Here are 8 crystals that contain aluminium, each with its elastic constant C12, maximum zone-centre phonon frequency without LO shift and Poisson's ratio. The numbers come from calculations with SevenNet-l3i5, run in SevenNet.

| crystal | structure | C12 (GPa) | max. phonon at Γ, no LO shift (cm⁻¹) | Poisson's ratio |
|---|---|---|---|---|
| GaAlSb2 | P4/mmm | 61.52 | 172.24 | 0.35 |
| TiAlWMo | F-43m | 172.39 | 314.91 | 0.39 |
| Al4CoNiPd2 | I4mm | 91.98 | 330.58 | 0.40 |
| TiAlP2 | P-4m2 | 56.42 | 376.84 | 0.38 |
| AlGa4AsP4 | R3m | 48.33 | 407.48 | 0.28 |
| LaAl2B | P6_222 | 71.98 | 655.22 | 0.39 |
| Al2GaF9 | P4/mmm | 39.51 | 690.18 | 0.26 |
| Ta2Al3C4 | P6_3/mmc | 238.88 | 858.22 | 0.36 |

There is a clear tendency here. The Poisson's ratio is usually higher when the elastic constant C12 is higher. Ta2Al3C4 and LaAl2B go against this tendency. Ta2Al3C4 has the higher elastic constant C12, 238.88 GPa against 71.98 GPa. Yet its Poisson's ratio is lower, 0.36 against 0.39. The Poisson's ratio is highest for Al4CoNiPd2 (0.40) and lowest for Al2GaF9 (0.26).